Computed longitudinal speed of sound, volume per atom and elastic constant C11 for crystals of space group P-6

So we have 7 crystals of space group P-6. For each, the table shows the longitudinal speed of sound, volume per atom and elastic constant C11, calculated with PET-OMAD-S. The code was UPET.

| crystal | longitudinal speed of sound (km/s) | volume per atom (Å³) | C11 (GPa) |
|---|---|---|---|
| Pt6SiGe2 | 3.89 | 14.92 | 247.30 |
| Pt6Si2Ge | 4.12 | 14.60 | 283.95 |
| ZrPd4Si | 4.75 | 15.19 | 240.30 |
| Si3Pb3N8 | 5.25 | 13.63 | 198.51 |
| Ta3VW2C6 | 5.99 | 11.17 | 418.28 |
| Ta2WN3 | 6.04 | 11.03 | 493.13 |
| Ta2NbN3 | 6.45 | 11.28 | 467.03 |

Which crystal has the highest elastic constant C11? That's Ta2WN3, at 493.13 GPa. The lowest belongs to Si3Pb3N8, at 198.51 GPa. Now compare the volume per atom with the elastic constant C11. A larger volume per atom mostly comes with a lower elastic constant C11.

Here's an exception. The volume per atom of Pt6SiGe2, 14.92 Å³, is larger than the 13.63 Å³ of Si3Pb3N8. Even so, the elastic constant C11 of Pt6SiGe2 is higher: 247.30 GPa, where Si3Pb3N8 has 198.51 GPa. Average the elastic constant C11 over the 3 crystals that contain tantalum. You get 459.48 GPa. Over the rest, 242.51 GPa.